For 6 point defects in crystals that contain sulfur, the maximum atomic spin moment and maximum shift of a host atom given here were obtained from LDA calculations carried out with GPAW.

| crystal | crystal structure | defect | max. spin moment of an atom (μB) | max. shift of a host atom (Å) |
|---|---|---|---|---|
| Ga2CS | R3m | Ga vacancy (3-fold site), cell of 27 atoms | 0.10 | 0.25 |
| ZnGa2Se2S2 | Cmm2 | Ga vacancy, cell of 27 atoms | 0.11 | 0.82 |
| WS2 | – | W-on-S antisite, sheet, cell of 36 atoms | 1.13 | 0.11 |
| W2MoS6 | – | W-on-S antisite (next to 3 W), sheet, cell of 27 atoms | 0.90 | 0.13 |
| Ge4SN4O | Cm | N vacancy (site 2 of 2), cell of 29 atoms | 0.11 | 0.31 |
| ZrS2 | – | S vacancy, sheet, cell of 35 atoms | 0.00 | 0.39 |

The maximum shift of a host atom and the maximum atomic spin moment tend to move in opposite directions: where the maximum shift of a host atom is larger, the maximum atomic spin moment is mostly smaller. The Ga vacancy in ZnGa2Se2S2 and the Ga vacancy in Ga2CS go against this: the Ga vacancy in ZnGa2Se2S2 has the larger maximum shift of a host atom of the two (0.82 Å against 0.25 Å), yet its maximum atomic spin moment is larger (0.11 μB against 0.10 μB). The maximum shift of a host atom is largest for the Ga vacancy in ZnGa2Se2S2, at 0.82 Å, and smallest for the W-on-S antisite in WS2, at 0.11 Å.